Table of density, mean nearest-neighbour distance and formation energy for crystals of space group P-4m2 that contain arsenic

This table contains calculated values of the density, mean nearest-neighbour distance and formation energy for 11 crystals of space group P-4m2 that contain arsenic. The calculations were made with PBE in VASP 6.6.1.

| crystal | density (g/cm³) | mean nearest-neighbour distance (Å) | formation energy (eV/atom) |
|---|---|---|---|
| Mg2ZnAs2 | 4.35 | 2.611 | −0.41 |
| Mg2CdAs2 | 4.67 | 2.714 | −0.36 |
| Ga2In4Sb3As3 | 5.32 | 2.670 | −0.17 |
| GaIn3Sb2As2 | 5.34 | 2.700 | −0.18 |
| InAsN2 | 5.97 | 2.126 | 0.56 |
| In2AsN | 5.98 | 2.360 | 0.13 |
| GaIn3Bi2As2 | 6.16 | 2.740 | −0.09 |
| YInAs2N4 | 6.35 | 2.129 | 0.02 |
| LiNd2AgAs4 | 6.88 | 2.811 | −0.90 |
| La2CuAgAs4 | 7.07 | 2.816 | −0.83 |
| Fe2CuAuAs2 | 9.51 | 2.491 | 0.18 |

The formation energy mostly decreases as the mean nearest-neighbour distance increases. GaIn3Bi2As2 does not follow this tendency. Compared with Mg2ZnAs2, it has the larger mean nearest-neighbour distance (2.740 Å against 2.611 Å), but the higher formation energy (−0.09 eV/atom against −0.41 eV/atom). The mean nearest-neighbour distance ranges from 2.126 Å for InAsN2 to 2.816 Å for La2CuAgAs4.